The table lists density of states near the Fermi level and net spin moment per atom for 7 films with (111) faces. All values were calculated with PBE in Quantum ESPRESSO. The crystal structures were relaxed beforehand with PBEsol.

```
crystal         crystal structure                     film  DOS within 0.2 eV of the Fermi level (states/eV per atom)  net moment per atom (μB)
Fe3Pt(111)             Cu3Au type                    8.5 Å                                                      1.163                      2.16
Fe3Ni(111)             Cu3Au type                    8.1 Å                                                      1.165                      2.10
Fe3Ni2Pt3(111)                  –   8 Å, Pt at the surface                                                      0.799                      1.31
Ni(111)                         –  10 Å, Ni at the surface                                                      1.709                      0.66
Fe3Ni2Mo3(111)                  –   8 Å, Mo at the surface                                                      1.126                      0.55
Ni3Au2(111)                     –  10 Å, Au at the surface                                                      1.198                      0.38
VNi2Si3(111)                    –   12 Å, V at the surface                                                      0.590                      0.25
```

Is net spin moment per atom related to density of states near the Fermi level in this table? Not in any clear way. Consider the 4 crystals that contain iron. On average their net spin moment per atom is 1.53 μB. The remaining crystals average 0.43 μB. Fe3Pt(111) has the largest net spin moment per atom, at 2.16 μB. VNi2Si3(111) has the smallest, at 0.25 μB.